For 6 crystals of space group R3 that contain nitrogen, the band gaps were calculated with LAK, using VASP. The values are given in the table below. The crystal structures had been relaxed with PBEsol before these calculations. The mean atomic mass is determined by the formula alone and does not come from the calculations.

```
crystal     mean atomic mass (u)  band gap (eV)
Si3Pb3N8                      58          0.704
Al2Ga3InN6                    38          2.861
Si3Ge3N8                      30          4.019
V3Al3N8                       25          0.482
Hf3Si3N8                      52          3.499
Zr3Si3N8                      34          3.091
```

The values of the mean atomic mass and of the band gap show no evident relation to each other in this table. Si3Ge3N8 is found to have the largest band gap in the table (4.019 eV), while V3Al3N8 has the smallest (0.482 eV).